We calculate the effective electron mass, effective hole mass and band gap of 9 crystals of space group P-43m with LDA, using Quantum ESPRESSO, and collect the results in the table below. All structures come from a prior relaxation with PBEsol. Band gaps calculated with LDA are usually smaller than measured ones.

| crystal | electron mass (mₑ) | hole mass (mₑ) | band gap (eV) |
|---|---|---|---|
| GaB3P4 | 0.23 | 0.24 | 0.325 |
| ZnCd3Se4 | 0.04 | 0.12 | 0.445 |
| ZnCd3Te4 | 0.05 | 0.13 | 0.604 |
| ZnCd3S4 | 0.11 | 0.28 | 1.041 |
| Al4AsP3 | 0.29 | 0.30 | 1.154 |
| ZrSn3C4 | 0.39 | 0.71 | 1.609 |
| Ga3AlN4 | 0.22 | 0.48 | 2.401 |
| Sc3AlN4 | 0.50 | 1.92 | 2.447 |
| Mg3CdS4 | 0.22 | 0.56 | 2.489 |

The table shows a tendency for effective electron mass and effective hole mass to rise together. Compare Al4AsP3 with Mg3CdS4: Al4AsP3 has the larger effective electron mass, 0.29 mₑ against 0.22 mₑ, while its effective hole mass of 0.30 mₑ is smaller than the 0.56 mₑ of Mg3CdS4.

Sc3AlN4 shows the largest effective electron mass in the table, at 0.50 mₑ, while ZnCd3Se4 has the smallest, at 0.04 mₑ. Going down a group in the series ZnCd3S4 0.11 mₑ, ZnCd3Se4 0.04 mₑ, ZnCd3Te4 0.05 mₑ, the effective electron mass changes direction along the way. A mean effective electron mass of 0.07 mₑ holds for the 3 crystals that contain zinc, against 0.31 mₑ for the remaining ones.